# Calculated formation energy and volume per atom for crystals that contain tellurium

For 9 crystals that contain tellurium, the formation energy and volume per atom were calculated with PET-OMAD-S+D3(BJ) using UPET, and the results are given below. The mean atomic mass is taken from the formula, so it is not an output of the calculations.

```json
[
  {"crystal": "W2MoTeS5", "structure": "Cm", "formation energy (eV/atom)": -0.870, "volume per atom (Å³)": 17.64, "mean atomic mass (u)": 83.5},
  {"crystal": "ScAsTe2Se", "structure": "R3m", "formation energy (eV/atom)": -0.725, "volume per atom (Å³)": 24.20, "mean atomic mass (u)": 90.8},
  {"crystal": "Mo2TeSe2S", "structure": "R3m", "formation energy (eV/atom)": -0.654, "volume per atom (Å³)": 18.95, "mean atomic mass (u)": 84.9},
  {"crystal": "Zn2Cd2TeS3", "structure": "P3m1", "formation energy (eV/atom)": -0.561, "volume per atom (Å³)": 23.11, "mean atomic mass (u)": 72.4},
  {"crystal": "IrSbTe", "structure": "Pca2_1", "formation energy (eV/atom)": -0.425, "volume per atom (Å³)": 21.27, "mean atomic mass (u)": 147.2},
  {"crystal": "NaBiTeSe", "structure": "P3m1", "formation energy (eV/atom)": -0.336, "volume per atom (Å³)": 33.28, "mean atomic mass (u)": 109.6},
  {"crystal": "Bi2TeSeS", "structure": "R3m", "formation energy (eV/atom)": -0.328, "volume per atom (Å³)": 27.30, "mean atomic mass (u)": 131.3},
  {"crystal": "BiSbTe2S", "structure": "R3m", "formation energy (eV/atom)": -0.279, "volume per atom (Å³)": 27.85, "mean atomic mass (u)": 123.6},
  {"crystal": "CdCu2SiTe4", "structure": "I-42m", "formation energy (eV/atom)": -0.034, "volume per atom (Å³)": 26.45, "mean atomic mass (u)": 97.2}
]
```

Crystals with a higher formation energy mostly have a larger volume per atom as well. Compared with NaBiTeSe, CdCu2SiTe4 has a higher formation energy (-0.034 eV/atom against -0.336 eV/atom) but a smaller volume per atom (26.45 Å³ against 33.28 Å³), which runs against the trend. On average, the volume per atom is 29.48 Å³ for the 3 crystals that contain bismuth and 21.94 Å³ for the rest. NaBiTeSe has the largest volume per atom in the table, 33.28 Å³, and W2MoTeS5 has the smallest, 17.64 Å³.